The table below lists the work function, mean nearest-neighbour distance and surface energy of 8 films with (010) faces. All values were calculated with LDA in CP2K.

\begin{tabular}{lrrrrr}
\hline
crystal & crystal structure & film & work function (eV) & mean nearest-neighbour distance (Å) & surface energy (J/m²) \\
\hline
Sn3Te2Se(010) & C2/m & 6.6 Å & 4.430 & 2.960 & 0.6 \\
SnPb4Se5(010) & R-3m & 6.4 Å & 4.338 & 2.770 & 0.6 \\
Si2Ge2SnC(010) & Imm2 & 3.8 Å & 4.649 & 2.250 & 0.9 \\
YSc2N3(010) & Immm & 9.3 Å & 3.681 & 2.197 & 1.4 \\
Al3Ni(010) & C2/m & 4.2 Å & 4.492 & 2.549 & 1.5 \\
TiGe2(010) & Fddd & 4.3 Å & 4.684 & 2.576 & 1.8 \\
TiSi2(010) & Fddd & 6.2 Å & 4.920 & 2.486 & 2.2 \\
CoNi3Si2(010) & P2\_1/m & 3.7 Å & 4.921 & 2.287 & 2.7 \\
\hline
\end{tabular}

Of all crystals in the table, CoNi3Si2(010) has the largest work function, 4.921 eV, while YSc2N3(010) has the smallest work function, 3.681 eV. A larger work function mostly goes with a higher surface energy in this table, but not in every case. The trend does not hold everywhere. Compared with YSc2N3(010), Sn3Te2Se(010) has a larger work function (4.430 eV against 3.681 eV), but its surface energy is lower (0.6 J/m² against 1.4 J/m²). For the 3 crystals that contain silicon, the work function averages 4.830 eV. The remaining crystals average 4.325 eV. Clearly different values of surface energy are obtained for Si2Ge2SnC(010) (0.9 J/m²) and TiGe2(010) (1.8 J/m²), even though their work function is nearly the same (4.649 eV and 4.684 eV).